### Crystals that contain hydrogen: elastic constant C11, elastic constant C13 and elastic constant C33

This table gives calculated elastic constant C11, elastic constant C13 and elastic constant C33 for 15 crystals that contain hydrogen. The method is PBEsol, and the calculations were done in Quantum ESPRESSO. Unlike the other columns, the mean atomic mass needs no calculation. The formula fixes it.

```
crystal	structure	C11 (GPa)	C13 (GPa)	mean atomic mass (u)	C33 (GPa)
BaGaSnH	P3m1	109	22.26	82	49
HgH2	rutile	17	9.86	68	23
YHSe	P-6m2	183	38.90	56	192
CsRbH2	P4/mmm	48	-1.16	55	47
SrGaSiH	P3m1	155	24.61	47	66
SrHCl	P6_3/mmc	83	24.13	41	49
LaH2F	P6/mmm	109	10.43	40	241
BaSrH4	P4/mmm	61	21.15	38	63
Na2PtH4	I4/mmm	52	13.36	35	48
CaAlSiH	P3m1	158	27.93	24	55
ZrTi3H8	I4/mmm	181	122.37	20	165
RbAlH4	I-4m2	16	5.49	19	15
Na2ScH4ClO4	P4/nmm	41	25.38	16	38
NaHF2	I4/mcm	79	11.02	15	66
K2MgH4	I4/mmm	53	11.80	15	46
```

In most pairs of crystals, the one with the higher elastic constant C33 also has the higher elastic constant C11. Not every crystal fits. LaH2F has the higher elastic constant C33 (241 GPa, against 55 GPa for CaAlSiH) but the lower elastic constant C11 (109 GPa, against 158 GPa).